Results for crystals that contain aluminium: density, formation energy and volume per atom

MACE 0.3.16 calculations at the MACE-MPA-0 level provide the density, formation energy and volume per atom listed here for 12 crystals that contain aluminium.

```json
[
  {"crystal": "AlIn2Sb3", "structure": "Pm", "density (g/cm³)": 5.08, "formation energy (eV/atom)": -0.13, "volume per atom (Å³)": 33.9},
  {"crystal": "Li2AlRhO4", "structure": "P-3m1", "density (g/cm³)": 3.83, "formation energy (eV/atom)": -1.87, "volume per atom (Å³)": 11.3},
  {"crystal": "TiAlMo", "structure": "half-Heusler", "density (g/cm³)": 5.04, "formation energy (eV/atom)": 0.56, "volume per atom (Å³)": 18.7},
  {"crystal": "Ca2NbAlO6", "structure": "P4/mmm", "density (g/cm³)": 4.10, "formation energy (eV/atom)": -3.03, "volume per atom (Å³)": 12.0},
  {"crystal": "AlGaInAs3", "structure": "P6_3mc", "density (g/cm³)": 4.73, "formation energy (eV/atom)": -0.33, "volume per atom (Å³)": 25.5},
  {"crystal": "LuAl2InO6", "structure": "R3", "density (g/cm³)": 6.94, "formation energy (eV/atom)": -2.92, "volume per atom (Å³)": 10.5},
  {"crystal": "Al3Ga4InP8", "structure": "Pm", "density (g/cm³)": 3.48, "formation energy (eV/atom)": -0.47, "volume per atom (Å³)": 21.5},
  {"crystal": "AlGaAsP", "structure": "P3m1", "density (g/cm³)": 3.81, "formation energy (eV/atom)": -0.47, "volume per atom (Å³)": 22.1},
  {"crystal": "Al2Ga3Bi2Sb3", "structure": "R3m", "density (g/cm³)": 5.57, "formation energy (eV/atom)": -0.08, "volume per atom (Å³)": 31.2},
  {"crystal": "Al8CoNi4Cu", "structure": "P2/m", "density (g/cm³)": 5.10, "formation energy (eV/atom)": -0.54, "volume per atom (Å³)": 13.3},
  {"crystal": "LaYAl2O6", "structure": "Pmma", "density (g/cm³)": 5.80, "formation energy (eV/atom)": -3.44, "volume per atom (Å³)": 10.8},
  {"crystal": "TiAl", "structure": "Amm2", "density (g/cm³)": 3.79, "formation energy (eV/atom)": -0.28, "volume per atom (Å³)": 16.4}
]
```

Across the table, knowing the volume per atom of a crystal says little about its density. Density is the mean atomic mass divided by the volume per atom. With the mass in u and the volume in Å³, multiplying by 1.6605 gives the density in g/cm³. The highest density in the table belongs to LuAl2InO6 (6.94 g/cm³), the lowest to Al3Ga4InP8 (3.48 g/cm³).